## Elastic constant C11 and minimum optical phonon frequency: calculated values for crystals that contain fluorine

This table gives calculated values of the elastic constant C11 and minimum optical phonon frequency for 20 crystals that contain fluorine, obtained with PET-MAD-S 1.6 in UPET.

| crystal | C11 (GPa) | min. optical phonon at Γ (cm⁻¹) |
|---|---|---|
| LiCdF3 (cubic perovskite) | 139 | -241 |
| Li3ScCl4F2 (I4/mmm) | 47 | -138 |
| BaPbCl2F2 (R-3m) | 52 | -107 |
| K2ClF (P4/mmm) | 41 | -69 |
| Mg2MoC2F (P-6m2) | 275 | 18 |
| BaSrCl2F2 (R-3m) | 48 | 40 |
| Ca2NF (P-3m1) | 147 | 44 |
| CdCuPF (P-6m2) | 116 | 46 |
| Sr3CdF8 (Pm-3m) | 136 | 52 |
| NaAgBrF (R3m) | 40 | 59 |
| Li4CuAsF3 (P6/mmm) | 69 | 60 |
| Y2ClF (R3m) | 97 | 72 |
| ZnTlF3 (cubic perovskite) | 122 | 76 |
| ZrHfN2F2 (P-4m2) | 319 | 83 |
| SrCdF4 (R-3m) | 126 | 85 |
| RbClF2 (R-3m) | 34 | 95 |
| K2PdF4 (P4/mmm) | 50 | 112 |
| CsZnF3 (cubic perovskite) | 107 | 118 |
| ScF3 (ReO3 type) | 247 | 137 |
| Ca3NF3 (Pm-3m) | 184 | 145 |

In this set of crystals, elastic constant C11 and minimum optical phonon frequency appear to be unrelated. Frequencies listed as negative are imaginary. Their presence means that the structure, as given, is not stable.